For 11 crystals of three elements, we calculated the mean nearest-neighbour distance, density and formation energy with PET-OMat-S, using UPET 0.3.1. The results are collected in the following table. Keep in mind that the mean atomic mass comes from the chemical formula, not from the calculations.

| crystal | mean atomic mass (u) | mean nearest-neighbour distance (Å) | density (g/cm³) | formation energy (eV/atom) |
|---|---|---|---|---|
| AlInP2 (P-6m2) | 50.9 | 2.5053 | 3.7 | -0.1154 |
| AgPdSn (I4/mmm) | 111.0 | 2.7868 | 9.6 | -0.2658 |
| Pt4GeSe5 (R-3m) | 124.8 | 2.6475 | 10.9 | -0.0451 |
| CaCu2Sb2 (P-3m1) | 82.1 | 2.7082 | 5.9 | -0.2873 |
| Ta2SiC (R-3m) | 100.5 | 2.3224 | 11.9 | -0.3917 |
| Si2Ge7Sn (Imm2) | 68.3 | 2.4730 | 4.7 | 0.0416 |
| Nb2Co3Ni (P6_3/mmc) | 70.2 | 2.5040 | 9.1 | -0.1462 |
| YGa5Co (P4/mmm) | 70.9 | 2.6275 | 6.7 | -0.4544 |
| Mn4SbAs3 (P-6m2) | 70.8 | 2.5717 | 6.8 | -0.1767 |
| Fe3CoNi4 (Pm) | 57.7 | 2.4421 | 9.0 | -0.0094 |
| Hf2Al4C5 (R-3m) | 47.7 | 2.0869 | 6.6 | -0.4528 |

The formation energy does not follow the mean atomic mass in any clear way in this set. Although YGa5Co and Mn4SbAs3 are close in mean atomic mass, at 70.9 u and 70.8 u, their formation energy is quite different (-0.4544 eV/atom and -0.1767 eV/atom).